This table collects calculated formation energy and maximum atomic spin moment for 11 crystals of space group Amm2, obtained with PBE in VASP 6.6.1. The column for mean atomic mass is derived from the formula alone.

```
crystal       formation energy (eV/atom)  max. spin moment of an atom (μB)  mean atomic mass (u)
Fe2Cu9Bi2Sb                         0.21                              2.82                  87.4
AlFe4Mo10                          -0.02                              1.57                  80.7
LaMn4Cu                             0.30                              3.39                  70.4
FeCu2Sn                             0.10                              2.37                  75.4
MgCd2CuO4                          -1.22                              0.58                  47.1
Cr3NiB6                            -0.37                              1.04                  28.0
Fe3CoNi2B6                         -0.34                              1.04                  34.1
Ba2Ca2TiRuO8                       -2.50                              1.35                  45.1
Fe2CoNi                            -0.01                              2.68                  57.3
ZrVAl                              -0.28                              0.00                  56.4
Sc3HfV6Si6                         -0.62                              0.40                  49.2
```

The formation energy generally follows the maximum atomic spin moment: a larger maximum atomic spin moment mostly comes with a higher formation energy. Compare Ba2Ca2TiRuO8 and ZrVAl: the maximum atomic spin moment is 1.35 μB for Ba2Ca2TiRuO8 and 0.00 μB for ZrVAl, yet the formation energy of Ba2Ca2TiRuO8, -2.50 eV/atom, is lower than that of ZrVAl, -0.28 eV/atom. A mean maximum atomic spin moment of 2.29 μB holds for the 4 crystals that contain copper, and a mean of 1.15 μB for all others.